Below are densities of states near the Fermi level of 9 crystals of four elements. We calculated them with VASP at the revTPSS level. Structure relaxation was done separately, with PBE+D3(BJ). Note on the mass column: these values come from the formulas, not from the calculations.

| crystal | structure | DOS within 0.2 eV of the Fermi level (states/eV per atom) | mean atomic mass (u) |
|---|---|---|---|
| TaNbSeS3 | P3m1 | 0.82 | 74.8 |
| NbReSeS3 | P3m1 | 0.72 | 75.7 |
| TaReSe2S2 | R3m | 0.66 | 98.2 |
| VPtSe2S2 | P-3m1 | 0.52 | 78.0 |
| ReMoSe2S2 | R3m | 0.48 | 84.0 |
| TaMoSe2S2 | P3m1 | 0.43 | 83.2 |
| NaLiNbSe2 | P3m1 | 0.40 | 56.2 |
| HfVSe2S2 | P-3m1 | 0.39 | 75.2 |
| CdHgSbF | P-6m2 | 0.18 | 113.4 |

The highest density of states near the Fermi level in the table belongs to TaNbSeS3, at 0.82 states/eV per atom. The lowest belongs to CdHgSbF, at 0.18 states/eV per atom. Knowing the mean atomic mass tells little about the density of states near the Fermi level here. The 3 crystals that contain niobium have a mean density of states near the Fermi level of 0.65 states/eV per atom. The others average 0.44 states/eV per atom.